Crystals of three elements: volume per atom and minimum direct gap

Below are 8 crystals of three elements. For each, volume per atom and minimum direct gap were calculated with PBEsol, using VASP.

\begin{tabular}{lrrr}
\hline
crystal & structure & volume per atom (Å³) & minimum direct gap (eV) \\
\hline
BiSbTe3 & Pnma & 32.54 & 0.37 \\
In3IBr2 & P-6m2 & 35.56 & 0.72 \\
Rb3AuGe4 & Pmmn & 32.23 & 0.99 \\
Ba2In2O5 & Pmm2 & 16.57 & 1.43 \\
NaAg3S2 & Ibam & 22.58 & 1.52 \\
Al5InP6 & C222 & 21.19 & 1.53 \\
Li2PtH4 & I4/mmm & 9.11 & 2.23 \\
CaMg3Se4 & Cm & 28.03 & 2.39 \\
\hline
\end{tabular}

The volume per atom is largest for In3IBr2 (35.56 Å³) and smallest for Li2PtH4 (9.11 Å³). Where the minimum direct gap is larger, the volume per atom is mostly smaller. CaMg3Se4 and Ba2In2O5 break the trend. The minimum direct gap is larger for CaMg3Se4 (2.39 eV) than for Ba2In2O5 (1.43 eV). The volume per atom is larger for CaMg3Se4 (28.03 Å³) than for Ba2In2O5 (16.57 Å³).